### Calculated maximum shift of a host atom and density of states near the Fermi level for point defects in crystals that contain molybdenum

Below are maximum shift of a host atom and density of states near the Fermi level for 7 point defects in crystals that contain molybdenum. Every value is a calculated result. The calculations used r2SCAN and were run in the unnamed plane-wave code.

```
crystal   crystal structure                                                     defect  max. shift of a host atom (Å)  DOS within 0.4 eV of the Fermi level (states/eV per atom)
WMo                    C2/m  W-on-Mo antisite (next to 4 Mo and 4 W), cell of 24 atoms                          0.002                                                      0.510
Re3MoO12             P4/mmm                  O vacancy (site 1 of 4), cell of 31 atoms                          0.204                                                      0.274
WMo8                 I4/mmm          W-on-Mo antisite (next to 8 Mo), cell of 27 atoms                          0.001                                                      0.575
WMo2C3                P-6m2                           N interstitial, cell of 25 atoms                          0.623                                                      0.175
TiMo7N8                P3m1                           H interstitial, cell of 33 atoms                          0.112                                                      0.404
MoB2               P6_3/mmc                  B vacancy (site 3 of 3), cell of 47 atoms                          0.068                                                      0.284
Ti2MoSi2             P4/mbm                        Ti-on-Mo antisite, cell of 40 atoms                          0.022                                                      0.449
```

The maximum shift of a host atom is largest for the N interstitial in WMo2C3 (0.623 Å) and smallest for the W-on-Mo antisite in WMo8 (0.001 Å). As a rule, the density of states near the Fermi level is lower in crystals whose maximum shift of a host atom is larger. The tendency does not hold for every pair. For the H interstitial in TiMo7N8, the maximum shift of a host atom is larger than for the B vacancy in MoB2 (0.112 Å and 0.068 Å), but the density of states near the Fermi level is higher (0.404 states/eV per atom and 0.284 states/eV per atom).